## Table of minimum optical phonon frequency and density: crystals of space group Fm-3m

The table gives minimum optical phonon frequency and density for 11 crystals of space group Fm-3m, calculated with PET-OMat-S in UPET.

| crystal | min. optical phonon at Γ (cm⁻¹) | density (g/cm³) |
|---|---|---|
| Rb2TiCl6 | 20.8 | 2.7 |
| Ca3Cd | 55.2 | 2.9 |
| Cs2NaMoF6 | 67.0 | 4.5 |
| HfTaF6 | 63.6 | 5.3 |
| Ba2ZrTiO6 | 64.4 | 6.0 |
| Ba2CoMoO6 | 116.0 | 6.4 |
| Zr2Ga6C | −211.9 | 6.8 |
| Ba2HfTiO6 | 107.6 | 7.1 |
| Fe3Pd | 194.4 | 8.8 |
| NbMo3 | 209.0 | 9.7 |
| NiCu6Pt | 89.4 | 10.8 |

The tendency is for the minimum optical phonon frequency to be higher in crystals whose density is higher. One exception: Zr2Ga6C has a higher density than Cs2NaMoF6, 6.8 g/cm³ against 4.5 g/cm³, but a lower minimum optical phonon frequency, −211.9 cm⁻¹ against 67.0 cm⁻¹. Of the crystals listed, NbMo3 has the highest minimum optical phonon frequency (209.0 cm⁻¹). The lowest belongs to Zr2Ga6C (−211.9 cm⁻¹). Any negative value among the phonon frequencies marks an imaginary mode, and so an unstable structure in this form.